For 7 point defects in crystals that contain copper, the outward shift of the neighbours, maximum shift of a host atom, maximum gap near the Fermi level and defect formation energy were calculated with PBEsol, using the unnamed code. The values are collected below.

| crystal | crystal structure | defect | mean outward shift of neighbours (Å) | max. shift of a host atom (Å) | max. gap near the Fermi level (eV) | defect formation energy (eV) |
|---|---|---|---|---|---|---|
| GaInCu2O4 | P-3m1 | Ga-on-Cu antisite, cell of 32 atoms | 0.032 | 0.12 | 0.21 | −0.145 |
| InCu7O4 | C2/m | In-on-Cu antisite (site 2 of 4), cell of 36 atoms | 0.720 | 1.60 | 0.23 | −0.173 |
| Cu6Hg3As4S12 | R3 | Hg-on-As antisite (site 2 of 2), cell of 25 atoms | 0.305 | 0.35 | 0.28 | 0.875 |
| YCu3Te3 | R-3 | Y vacancy, cell of 27 atoms | −0.031 | 0.31 | 0.33 | 3.480 |
| ZnCu2GeS4 | I-42m | Cu vacancy, cell of 31 atoms | −0.086 | 0.10 | 0.64 | 0.731 |
| CuAgI2 | P3m1 | Cu-on-Ag antisite, cell of 36 atoms | −0.175 | 0.24 | 1.00 | 0.136 |
| Ba2CuO2F | R-3m | O vacancy, cell of 41 atoms | −0.147 | 0.18 | 1.24 | 4.930 |

The maximum gap near the Fermi level and the outward shift of the neighbours tend to run against each other. A larger maximum gap near the Fermi level usually comes with a smaller outward shift of the neighbours. This does not hold for the In-on-Cu antisite in InCu7O4 against the Ga-on-Cu antisite in GaInCu2O4. With 0.23 eV its maximum gap near the Fermi level is larger than the 0.21 eV of the Ga-on-Cu antisite in GaInCu2O4, but its outward shift of the neighbours is larger: 0.720 Å compared with 0.032 Å. No crystal here has a maximum gap near the Fermi level above that of the O vacancy in Ba2CuO2F, which is 1.24 eV, and none has one below that of the Ga-on-Cu antisite in GaInCu2O4, which is 0.21 eV. All defects here are neutral. Their energies refer to atoms exchanged with the pure elements.